For 11 crystals of four elements, the minimum direct gap, volume per atom and density were calculated with vdW-DF-C09 using SIESTA. The results are tabulated below. No calculation was needed for the mean atomic mass, which followed from the formula.

```
crystal,structure,minimum direct gap (eV),mean atomic mass (u),volume per atom (Å³),density (g/cm³)
NaScTi2O6,P4/mmm,1.94,26.0,11.016,3.9
LiGaAs2O7,C2,2.44,30.8,11.557,4.4
LuScIn2N4,P2/m,1.86,63.2,12.534,8.4
K2TaNbO6,P4mm,2.05,44.8,12.723,5.8
TiSnPb2O6,P4mm,2.19,67.7,13.311,8.4
Sr2ZrHfO6,P4/mmm,3.66,54.1,13.957,6.4
Y2GaInO6,P-3m1,1.12,45.8,14.162,5.4
BaSn2PbO6,Amm2,1.10,67.8,14.293,7.9
GaInAsP,Pmm2,0.20,72.6,24.627,4.9
GaIn2AsP2,I-4m2,0.37,72.7,24.970,4.8
K2Mg2SbP,P4mm,1.21,46.6,27.817,2.8
```

Sr2ZrHfO6 had the largest minimum direct gap, at 3.66 eV, and GaInAsP the smallest, at 0.20 eV. In general, the volume per atom was smaller where the minimum direct gap was larger.

Sr2ZrHfO6 (minimum direct gap 3.66 eV, volume per atom 13.957 Å³) and NaScTi2O6 (minimum direct gap 1.94 eV, volume per atom 11.016 Å³) did not fit: the crystal with the larger minimum direct gap had the larger volume per atom. The mean minimum direct gap was 0.59 eV for the 3 crystals that contain phosphorus and 2.04 eV for all other entries.